Calculated density, formation energy, volume per atom and density of states near the Fermi level for crystals of space group P-6m2

The table lists the density, formation energy, volume per atom and density of states near the Fermi level of 14 crystals of space group P-6m2, calculated with PW91 in SIESTA 5.4.2. Compared with measurement, PW91 usually gives slightly larger volumes and hence slightly lower densities.

| crystal | density (g/cm³) | formation energy (eV/atom) | volume per atom (Å³) | DOS within 0.2 eV of the Fermi level (states/eV per atom) |
|---|---|---|---|---|
| Ti2V | 5.1 | 0.09 | 15.96 | 1.5 |
| Zr2V | 6.5 | 0.25 | 20.03 | 1.3 |
| Hf2V | 11.6 | 0.21 | 19.51 | 1.1 |
| Co4SiGe | 8.3 | -0.16 | 11.16 | 1.0 |
| Co2PI | 7.0 | 0.05 | 16.28 | 0.9 |
| MgSiN2 | 2.5 | 0.30 | 13.54 | 0.6 |
| Ti2P4Se | 3.0 | -0.12 | 23.23 | 0.6 |
| Cu6PtRh | 11.1 | -0.01 | 12.73 | 0.6 |
| TaInSe2 | 7.5 | -0.65 | 24.96 | 0.5 |
| ZrNbN2 | 7.7 | -1.65 | 11.46 | 0.4 |
| ZrTiN2 | 6.3 | -1.88 | 10.96 | 0.3 |
| ZrHfN2 | 10.3 | -1.95 | 12.01 | 0.3 |
| ZnCdAsCl | 4.6 | -0.30 | 25.80 | 0.2 |
| BeSiN2 | 2.8 | -0.29 | 9.75 | 0.1 |

In this set, the formation energy is highest for MgSiN2 (0.30 eV/atom) and lowest for ZrHfN2 (-1.95 eV/atom). As the density of states near the Fermi level rises, the formation energy mostly rises too, though not in every case. Compare Ti2V and MgSiN2: Ti2V has the higher density of states near the Fermi level, 1.5 states/eV per atom against 0.6 states/eV per atom, yet its formation energy of 0.09 eV/atom is lower than the 0.30 eV/atom found for MgSiN2. Averaged over the 4 entries that contain zirconium, the formation energy is -1.31 eV/atom. For the rest it is -0.09 eV/atom.